# The band gap, elastic constant C12 and shear modulus of crystals of three elements

Calculations with PBEsol in VASP 6.6.1 give the band gap, elastic constant C12 and shear modulus of the 10 crystals of three elements listed in the table below.

```
crystal           band gap (eV)  C12 (GPa)  shear modulus (GPa)
LiAlO2 (P4/mmm)             3.9         34                163.3
Ti2NbAl3 (P-3m1)            0.0        121                 54.8
ScAuO2 (R-3m)               1.8         77                 43.3
Ga2SbAs (P3m1)              0.0         40                 33.5
Cd3TeSe2 (P-3m1)            0.0         48                 27.0
PbCN2 (R-3m)                1.0         42                 18.7
MgHg2S3 (I-4m2)             0.5         39                 16.3
KHgSb (P6_3/mmc)            0.0         32                 14.9
HfSnSe4 (I-4)               0.8          6                  7.5
Cs2SnI6 (Fm-3m)             0.0          9                  5.4
```

The highest shear modulus in the table belongs to LiAlO2 (163.3 GPa), the lowest to Cs2SnI6 (5.4 GPa). A higher elastic constant C12 mostly goes together with a higher shear modulus in this table, although some crystals depart from this. Exceptions exist, and Cd3TeSe2 and LiAlO2 provide one. Although Cd3TeSe2 has the higher elastic constant C12 of the two, 48 GPa against 34 GPa, its shear modulus of 27.0 GPa is lower than that of LiAlO2, 163.3 GPa.

It is worth remembering that PBEsol usually underestimates band gaps compared with measurement.